## Mean nearest-neighbour distance and lattice parameter b across a set of crystals of space group Ibam

For 7 crystals of space group Ibam the table gives mean nearest-neighbour distance and lattice parameter b. The numbers were calculated with vdW-DF-cx, run in SIESTA 5.4.2.

```
crystal	mean nearest-neighbour distance (Å)	b (Å)
Ba2I2O	2.934	13.97
Ba2Br2O	2.828	13.12
Ba2Cl2O	2.757	12.39
GeSe	2.606	11.58
SnSe2	2.604	9.45
GeSe2	2.425	9.23
SiSe2	2.324	9.41
```

A larger lattice parameter b usually comes with a larger mean nearest-neighbour distance here, with some exceptions. Compare SiSe2 and GeSe2. The lattice parameter b of SiSe2 is larger (9.41 Å against 9.23 Å), but its mean nearest-neighbour distance is smaller (2.324 Å against 2.425 Å). Ba2I2O has the largest mean nearest-neighbour distance in the table, 2.934 Å, while SiSe2 has the smallest, 2.324 Å.